For 9 point defects in crystals that contain tellurium, the gap between filled and empty levels and defect formation energy given below were calculated with r2SCAN+D3(BJ) using VASP 6.6.1.

```
crystal       crystal structure                                             defect  gap between filled and empty levels (eV)  defect formation energy (eV)
ZrTe5                      Cmcm                  Zr interstitial, cell of 37 atoms                                       0.0                          3.15
BiSb5Te9                     Cm  Sb-on-Te antisite (site 9 of 9), cell of 30 atoms                                       0.0                          0.85
Sb6Te7Se2                  C2/m                  Sb interstitial, cell of 31 atoms                                       0.0                          1.75
GaIn3Te2Se2                P3m1                       Ga vacancy, cell of 31 atoms                                       0.0                          2.30
Bi3SbTe6                     Pm  Sb-on-Te antisite (site 3 of 6), cell of 30 atoms                                       0.0                          0.92
Bi4Te3Se3                   R3m  Te-on-Bi antisite (site 3 of 4), cell of 30 atoms                                       0.0                          1.52
Mo4Te3Se4S                 P3m1  Se-on-Te antisite (site 1 of 3), cell of 48 atoms                                       0.1                         −0.81
Bi3Sb3Te5Se4                 Cm                  Se interstitial, cell of 31 atoms                                       0.4                          0.74
Ga2In2TeSe3                 R3m  Te-on-Se antisite (site 3 of 3), cell of 32 atoms                                       0.5                          0.38
```

A higher defect formation energy tends to go with a smaller gap between filled and empty levels, although not in every case. The Se interstitial in Bi3Sb3Te5Se4 has a higher defect formation energy than the Se-on-Te antisite in Mo4Te3Se4S (0.74 eV against −0.81 eV), yet its gap between filled and empty levels is larger, at 0.4 eV against 0.1 eV. The defect formation energy is highest for the Zr interstitial in ZrTe5, with 3.15 eV, and lowest for the Se-on-Te antisite in Mo4Te3Se4S, with −0.81 eV.